Exercise: comparing bulk modulus, elastic constant C44, transverse speed of sound and Young's modulus across crystals of space group I4/mcm

We start from a table of 7 crystals of space group I4/mcm. For each one it gives the bulk modulus, elastic constant C44, transverse speed of sound and Young's modulus, as calculated with PET-OMAD-S in UPET 0.3.1.

```
crystal  bulk modulus (GPa)  C44 (GPa)  transverse speed of sound (km/s)  Young's modulus (GPa)
RbInTe2                  14          9                               1.3                     23
KInTe2                   18          9                               1.4                     27
TaV4Si3                 189         79                               3.8                    267
Ta2Co                   207         81                               2.1                    189
GaPt3                   222         84                               1.9                    176
AlPt3                   230        106                               2.2                    231
Cr2B                    267        194                               5.0                    423
```

In this set, no crystal has a transverse speed of sound above that of Cr2B (5.0 km/s), and none has one below that of RbInTe2 (1.3 km/s). Every crystal keeps its place whether we order by Young's modulus or by transverse speed of sound.